# Films that contain sulfur: calculated electron affinity, ionisation energy and band gap

All values of electron affinity, ionisation energy and band gap in the table refer to 14 films that contain sulfur and were computed with GPAW 26.7.0 at the PBE0@PBE level. All calculations were carried out on structures that had been relaxed beforehand using PBE.

```
crystal         crystal structure    film  electron affinity (eV)  ionisation energy (eV)  band gap (eV)
NaYS2(11-20)                 R-3m   8.0 Å                    1.77                    6.12            4.3
Zn3SO2(110)                Cmc2_1   5.2 Å                    3.71                    7.81            4.1
ZnCd2Te2S(010)                 Cm   4.4 Å                    2.88                    6.55            3.7
SrS(110)                rock salt  10.7 Å                    1.48                    5.13            3.6
ZnCdSeS(11-20)               P3m1   8.2 Å                    3.55                    7.07            3.5
AlAgSeS(010)                   Cc   8.3 Å                    3.42                    6.91            3.5
In2S3(0001)                  R-3c   8.9 Å                    4.51                    7.88            3.4
Cd4SeS3(010)                   Cm   8.5 Å                    3.76                    7.05            3.3
CdS(10-10)               wurtzite   7.3 Å                    3.79                    7.00            3.2
Ge4Se5S3(100)                  C2  10.2 Å                    3.78                    6.63            2.9
CdHgS2(11-20)                 R3m  10.5 Å                    4.33                    6.76            2.4
SnS(110)                     Pnma   3.8 Å                    3.75                    6.01            2.3
Al2SeS(100)                Pmn2_1   5.6 Å                    3.77                    5.75            2.0
Ge5Te3SeS(010)                 Cm   6.2 Å                    3.82                    5.55            1.7
```

Across the table, the band gap generally runs opposite to the electron affinity: where the electron affinity is larger, the band gap is usually smaller. For In2S3(0001) and SnS(110) the tendency does not hold. With 4.51 eV, the electron affinity of In2S3(0001) is larger than the 3.75 eV of SnS(110), yet its band gap, 3.4 eV, is larger than 2.3 eV.